Computed formation energy and minimum direct gap, crystals that contain tin

For 18 crystals that contain tin, the table shows formation energy and minimum direct gap. These are results of PBEsol calculations run in CP2K. Some of these crystals exist only on paper. Calculations of this sort do not show whether they can all be made.

```
crystal             formation energy (eV/atom)  minimum direct gap (eV)
Sr4TiSnO8 (C2/m)                        -2.765                      3.3
Ca2TiSnO6 (P4/mmm)                      -2.591                      3.1
HfSnO4 (Pnc2)                           -2.616                      3.0
Sr2ZrSnO6 (P4mm)                        -2.746                      2.8
ZrSnPb2O6 (R3m)                         -1.964                      2.8
CaTi2SnO6 (P4mm)                        -2.785                      2.6
La2ZnSnO6 (P4/mmm)                      -2.289                      2.4
HfSn3O8 (Pm)                            -1.971                      2.2
Si5GeSnC5 (R3)                           0.127                      2.2
Ti2SnPb3O9 (Pmm2)                       -2.046                      1.6
Ti3SnS8 (P-4)                           -0.887                      1.4
KLaSn2O6 (Pmm2)                         -2.019                      1.3
SrSnCO (P3m1)                           -0.712                      0.8
Mg2ZrSnO6 (Fm-3m)                       -2.015                      0.7
GeSn2N4 (Pm)                             0.230                      0.6
Sr2HfSnS6 (P-3m1)                       -1.310                      0.6
PtSnSe2S2 (Imm2)                        -0.403                      0.4
SnO2 (Pa-3)                             -1.445                      0.3
```

A higher formation energy tends to go with a smaller minimum direct gap, though not in every case. Not every pair follows the tendency. Si5GeSnC5 has a higher formation energy than Mg2ZrSnO6 (0.127 eV/atom and -2.015 eV/atom), but its minimum direct gap is larger (2.2 eV and 0.7 eV). The same holds for Ca2TiSnO6 compared with CaTi2SnO6. The formation energy of Ca2TiSnO6, -2.591 eV/atom, is higher than the -2.785 eV/atom of CaTi2SnO6, yet its minimum direct gap, 3.1 eV, is larger than 2.6 eV. At the top of the range in minimum direct gap stands Sr4TiSnO8, with 3.3 eV. At the bottom stands SnO2, with 0.3 eV.